## Computed Young's modulus and Fermi velocity for crystals that contain aluminium

Here we collect the Young's modulus and Fermi velocity of 9 crystals that contain aluminium. Every value was calculated with optB88-vdW, using VASP.

```
crystal     structure  Young's modulus (GPa)  mean Fermi velocity (×10⁵ m/s)
LiAlAg2       Heusler                  84.56                          12.030
Al2Au    antifluorite                 100.67                          10.863
Li2TiAl       Heusler                 107.87                           3.194
YAl3       Cu3Au type                 132.00                           7.465
AlNi             R-3m                 150.96                           6.573
TiAl           P4/mmm                 167.54                           3.638
AlNi           P4/mmm                 178.76                           7.119
AlRu2Mo       Heusler                 203.27                           2.370
AlCo        CsCl type                 267.77                           2.938
```

On the whole, crystals with a higher Young's modulus have a lower Fermi velocity, though not every pair follows this. Not all crystals follow this pattern. The Young's modulus is higher for AlNi (P4/mmm) (178.76 GPa) than for Li2TiAl (107.87 GPa), whereas the Fermi velocity of AlNi (P4/mmm) (7.119 ×10⁵ m/s) is higher than that of Li2TiAl (3.194 ×10⁵ m/s). No crystal here goes above the Young's modulus of AlCo, which is 267.77 GPa, or below that of LiAlAg2, which is 84.56 GPa.